This page gives calculated shear modulus, Poisson's ratio and volume per atom for 13 crystals of space group R-3m. The calculations were done in UPET 0.3.1 at the PET-OMat-S level.

```json
[
  {"crystal": "Zr2Nb2MoC5", "shear modulus (GPa)": 156.9, "Poisson's ratio": 0.248, "volume per atom (Å³)": 11.819},
  {"crystal": "Ti2PN", "shear modulus (GPa)": 103.3, "Poisson's ratio": 0.271, "volume per atom (Å³)": 12.448},
  {"crystal": "NiO", "shear modulus (GPa)": 89.8, "Poisson's ratio": 0.284, "volume per atom (Å³)": 9.431},
  {"crystal": "Hf5SiN8", "shear modulus (GPa)": 89.1, "Poisson's ratio": 0.312, "volume per atom (Å³)": 12.522},
  {"crystal": "FeNi2Pt", "shear modulus (GPa)": 81.1, "Poisson's ratio": 0.321, "volume per atom (Å³)": 12.530},
  {"crystal": "Co2NiCu", "shear modulus (GPa)": 80.6, "Poisson's ratio": 0.311, "volume per atom (Å³)": 11.059},
  {"crystal": "V2PN", "shear modulus (GPa)": 70.9, "Poisson's ratio": 0.349, "volume per atom (Å³)": 11.239},
  {"crystal": "Hf5GeN8", "shear modulus (GPa)": 70.2, "Poisson's ratio": 0.345, "volume per atom (Å³)": 12.898},
  {"crystal": "InBiN2", "shear modulus (GPa)": 58.3, "Poisson's ratio": 0.330, "volume per atom (Å³)": 15.004},
  {"crystal": "Al4Ni2AgRu", "shear modulus (GPa)": 57.3, "Poisson's ratio": 0.329, "volume per atom (Å³)": 13.493},
  {"crystal": "BaHfAs2", "shear modulus (GPa)": 37.5, "Poisson's ratio": 0.258, "volume per atom (Å³)": 26.962},
  {"crystal": "In2TeN", "shear modulus (GPa)": 19.6, "Poisson's ratio": 0.379, "volume per atom (Å³)": 20.950},
  {"crystal": "Li6ScPb", "shear modulus (GPa)": 8.3, "Poisson's ratio": 0.338, "volume per atom (Å³)": 19.753}
]
```

- In terms of volume per atom, NiO sits at the low end with 9.431 Å³ and BaHfAs2 at the high end with 26.962 Å³.
- On the whole, the volume per atom and the shear modulus move in opposite directions: a larger volume per atom tends to come with a lower shear modulus.
- Ti2PN and Co2NiCu do not follow this. The volume per atom of Ti2PN is larger (12.448 Å³ versus 11.059 Å³), but its shear modulus of 103.3 GPa is higher than the 80.6 GPa of Co2NiCu.
- Hf5SiN8 and V2PN are a further case. With a volume per atom of 12.522 Å³ against 11.239 Å³, Hf5SiN8 has the larger volume per atom, and still its shear modulus is higher: 89.1 GPa for Hf5SiN8, 70.9 GPa for V2PN.